# Results for crystals that contain lithium, volume per atom, density and band gap

Calculated here with PBEsol in VASP 6.6.1: volume per atom, density and band gap of 7 crystals that contain lithium, one row per crystal. Compared with measured band gaps, those from PBEsol are usually smaller.

| crystal | structure | volume per atom (Å³) | density (g/cm³) | band gap (eV) |
|---|---|---|---|---|
| Li4TiH4 | I4/m | 9.714 | 1.5 | 0.0 |
| Li6SbAs | R-3m | 15.611 | 3.2 | 0.8 |
| LiNbO3 | R3 | 11.360 | 4.3 | 2.5 |
| LiLa5Si4 | Amm2 | 26.506 | 5.1 | 0.0 |
| Li2Cd2PN | R3m | 15.394 | 5.1 | 0.0 |
| LiBi6Se8 | R-3 | 27.144 | 7.7 | 0.0 |
| LiLaBi2 | P4/nmm | 27.182 | 8.6 | 0.0 |

- Looking down the density column, the values run from 1.5 g/cm³ for Li4TiH4 to 8.6 g/cm³ for LiLaBi2.
- As a rule, though with exceptions, the volume per atom is larger in crystals whose density is higher.
- Compared with Li6SbAs, LiNbO3 has a higher density, 4.3 g/cm³ against 3.2 g/cm³, and nevertheless a smaller volume per atom, 11.360 Å³ against 15.611 Å³.
- The density follows from dividing the mean atomic mass by the volume per atom. Using u and Å³, multiply by 1.6605 to get g/cm³.